Table of elastic constant C11, elastic constant C13 and density for crystals of space group P-3m1

The elastic constant C11, elastic constant C13 and density given below were computed for 11 crystals of space group P-3m1 at the MACE-MPA-0 level, with MACE used for all runs.

\begin{tabular}{lrrr}
\hline
crystal & C11 (GPa) & C13 (GPa) & density (g/cm³) \\
\hline
CsRbCl2 & 14 & 7 & 3.0 \\
LiInTl2Cl6 & 15 & 1 & 4.3 \\
BaCu2GeO4 & 44 & 53 & 4.9 \\
CdSnPb4Te6 & 57 & 30 & 7.5 \\
LaSi2Ge2 & 76 & 49 & 5.2 \\
Cs2SiSnO4 & 84 & 20 & 5.9 \\
Cu3AuSn4 & 94 & 49 & 8.8 \\
SrCd2P2 & 105 & 34 & 5.1 \\
ZrTa2SiC2 & 339 & 147 & 10.1 \\
HfMo2CN2 & 414 & 193 & 10.4 \\
Ta3Nb3C2N4 & 450 & 281 & 11.2 \\
\hline
\end{tabular}

Where a crystal has a higher density than another, its elastic constant C11 is in most cases higher as well. An exception is found for CdSnPb4Te6 and SrCd2P2: CdSnPb4Te6 has the higher density of the two (7.5 g/cm³ against 5.1 g/cm³), yet its elastic constant C11 is lower (57 GPa against 105 GPa). The 3 crystals that contain carbon have a mean density of 10.6 g/cm³. For the remaining crystals it is 5.6 g/cm³.